Point defects in crystals that contain gallium, maximum atomic spin moment and gap between filled and empty levels

I calculated the maximum atomic spin moment and gap between filled and empty levels of 9 point defects in crystals that contain gallium with PBE0 in the unnamed plane-wave code, and the table below lists the results. Before these runs, the structures were relaxed with PBEsol.

```
crystal,crystal structure,defect,max. spin moment of an atom (μB),gap between filled and empty levels (eV)
Cs2LiGaF6,P-3m1,"Cs vacancy, cell of 29 atoms",0.07,0.0
Sc2GaInO6,R3,"Cd-doped, cell of 40 atoms",0.14,0.0
Al2GaInO6,Cm,"Pb-doped, cell of 40 atoms",0.15,1.5
TaGaCd2P4,Pmm2,"Si-doped, cell of 32 atoms",0.16,1.1
AlGaO3,Cm,"Pb-doped, cell of 30 atoms",0.16,1.5
Sc2GaIn2N5,R3m,"N interstitial, cell of 31 atoms",0.18,0.0
Ga3In2AsN4,P1,"Be-doped, cell of 30 atoms",0.23,1.2
GaInO3,Cm,"Hg-doped, cell of 30 atoms",0.25,2.0
ScAl2GaN4,Pm,"C-doped, +3% biaxial strain in the (010) plane, cell of 32 atoms",0.44,2.7
```

Taking only the 3 crystals that contain aluminium, I get a mean gap between filled and empty levels of 1.9 eV. The others give 0.7 eV. As a rough rule, a larger maximum atomic spin moment comes with a larger gap between filled and empty levels in these crystals. I note the N interstitial in Sc2GaIn2N5 as an exception. Against Pb-doped Al2GaInO6, it has the larger maximum atomic spin moment (0.18 μB against 0.15 μB), while its gap between filled and empty levels is smaller (0.0 eV against 1.5 eV).